The table below gives the maximum atomic spin moment and gap between filled and empty levels of 9 bismuth-doped crystals, all calculated with LDA in SIESTA. These calculations start from structures relaxed earlier with PBEsol.

| crystal | crystal structure | defect | max. spin moment of an atom (μB) | gap between filled and empty levels (eV) |
|---|---|---|---|---|
| SnSiO4 | I-4 | Bi-doped, cell of 30 atoms | 0.191 | 0.246 |
| ZnWO4 | P2/c | Bi-doped, cell of 24 atoms | 0.205 | 0.000 |
| TaNbN2 | P-6m2 | Bi-doped, cell of 48 atoms | 0.000 | 0.000 |
| Zn2SeS | R3m | Bi-doped, cell of 28 atoms | 0.501 | 0.065 |
| MnNiF4 | Cmmm | Bi-doped, cell of 24 atoms | 4.539 | 0.000 |
| ZnSnO3 | R32 | Bi-doped, cell of 40 atoms | 0.149 | 0.000 |
| CdSi2SnO7 | C2 | Bi-doped, cell of 33 atoms | 0.238 | 0.000 |
| ZrO2 | Ccce | Bi-doped, +2% biaxial strain in the (110) plane, cell of 24 atoms | 0.158 | 0.089 |
| Si2SnO6 | C2 | Bi-doped, cell of 36 atoms | 0.180 | 0.360 |

Comparing gap between filled and empty levels with maximum atomic spin moment across these crystals, I find no recognisable pattern. Of all the crystals here, Bi-doped MnNiF4 has the largest maximum atomic spin moment (4.539 μB) and Bi-doped TaNbN2 the smallest (0.000 μB).